# Degree of spin polarisation near the Fermi level and elastic constant C13 of crystals of space group R-3

Below are the degree of spin polarisation near the Fermi level and elastic constant C13 of 6 crystals of space group R-3. All values were calculated with PBEsol using the unnamed plane-wave code.

| crystal | degree of spin polarisation (%) | C13 (GPa) |
|---|---|---|
| Ba2SrRuSe6 | 13.0 | 25.7 |
| MnFeF6 | 34.9 | 7.5 |
| Cr2Te3 | 70.7 | 33.3 |
| La2MnCoO6 | 84.6 | 127.6 |
| Ba2SrRuO6 | 90.0 | 84.1 |
| La2CoCuO6 | 93.3 | 130.5 |

On the whole, the elastic constant C13 follows the degree of spin polarisation near the Fermi level upward, although some crystals may not fit the trend. A case that breaks the pattern is MnFeF6 next to Ba2SrRuSe6. Its degree of spin polarisation near the Fermi level is higher, 34.9 % compared with 13.0 %, and still its elastic constant C13 is lower, 7.5 GPa compared with 25.7 GPa.

Not every crystal in this list is known to be makeable, and calculations like these cannot tell us. Some exist only on paper.